In this example we computed the elastic constant C33, elastic constant C13 and mean nearest-neighbour distance of 8 crystals of space group P4_2/mnm. Every calculation used MACE-MPA-0 and was run in MACE 0.3.16.

```
crystal  C33 (GPa)  C13 (GPa)  mean nearest-neighbour distance (Å)
Cs3PtO2       24.9       16.8                                 2.47
MgCu4P2      138.6       83.3                                 2.38
CaBi2O6      191.5       69.7                                 2.18
SnO2         355.1      130.1                                 2.09
CaTa2O6      379.3      106.5                                 2.04
NbO2         292.6      190.9                                 2.02
Ta2ZnO6      375.1      133.9                                 2.01
Al2TeO6      484.2      147.7                                 1.91
```

Next we compared the mean nearest-neighbour distance with the elastic constant C13. Crystals with a larger mean nearest-neighbour distance mostly had a lower elastic constant C13, though not in every case. The trend did not hold for every pair. MgCu4P2 had the larger mean nearest-neighbour distance (2.38 Å against 2.18 Å), yet its elastic constant C13 (83.3 GPa) was higher than that of CaBi2O6 (69.7 GPa). CaTa2O6 and NbO2 had nearly the same mean nearest-neighbour distance (2.04 Å and 2.02 Å), but their elastic constant C13 differed clearly: 106.5 GPa against 190.9 GPa. Looking down the elastic constant C13 column, we found the largest value for NbO2 (190.9 GPa) and the smallest for Cs3PtO2 (16.8 GPa).